**Maximum shift of a host atom, defect formation energy and gap between filled and empty levels in sulfur interstitials in crystals that contain sulfur, calculated values**

The table lists maximum shift of a host atom, defect formation energy and gap between filled and empty levels for 17 sulfur interstitials in crystals that contain sulfur. All values were calculated with PBEsol in VASP.

```
crystal       crystal structure                            defect  max. shift of a host atom (Å)  defect formation energy (eV)  gap between filled and empty levels (eV)
LiSbS3                      R3c  S interstitial, cell of 31 atoms                          0.478                         0.037                                     0.000
Mg3ZnTe2S2                 Cmm2  S interstitial, cell of 33 atoms                          1.910                         0.134                                     1.659
Tl3SbS3                     R3m  S interstitial, cell of 29 atoms                          1.282                         0.432                                     1.068
Cd5Te2SeS2                  R3m  S interstitial, cell of 31 atoms                          0.945                         0.915                                     0.174
Zn3Cd3Te4S2                P3m1  S interstitial, cell of 37 atoms                          1.069                         0.979                                     0.035
NaBiS2                     R-3m  S interstitial, cell of 29 atoms                          0.872                         1.324                                     1.204
Pb5SeS4                    R-3m  S interstitial, cell of 31 atoms                          1.005                         1.327                                     0.347
ZnCd6S7                      Cm  S interstitial, cell of 29 atoms                          1.119                         1.441                                     0.695
NaYS2                      R-3m  S interstitial, cell of 29 atoms                          1.079                         1.490                                     2.053
MnCr2S4                  spinel  S interstitial, cell of 29 atoms                          1.184                         1.492                                     0.078
SrS2                     I4/mcm  S interstitial, cell of 25 atoms                          0.857                         1.533                                     1.185
ZnCu2SnSe2S2               Fmm2  S interstitial, cell of 33 atoms                          1.104                         1.708                                     0.000
Zn2SeS                      R3m  S interstitial, cell of 29 atoms                          0.993                         1.823                                     1.580
ZnGa2S4                     I-4  S interstitial, cell of 36 atoms                          1.210                         1.943                                     1.835
Cu2ZnSnS4                 I-42m  S interstitial, cell of 33 atoms                          0.801                         1.976                                     0.114
Al2S3                      R-3c  S interstitial, cell of 31 atoms                          0.777                         2.661                                     1.545
CdS                    wurtzite  S interstitial, cell of 37 atoms                          1.167                         2.727                                     0.679
```

For maximum shift of a host atom, the top value is 1.910 Å, for the S interstitial in Mg3ZnTe2S2. The bottom value is 0.478 Å, for the S interstitial in LiSbS3. Gap between filled and empty levels says little about maximum shift of a host atom in this set. No clear pattern shows. The 3 crystals that contain tellurium have a mean maximum shift of a host atom of 1.308 Å. The others have a mean maximum shift of a host atom of 0.995 Å. Defect energies are for neutral defects, with atoms exchanged with the pure elements.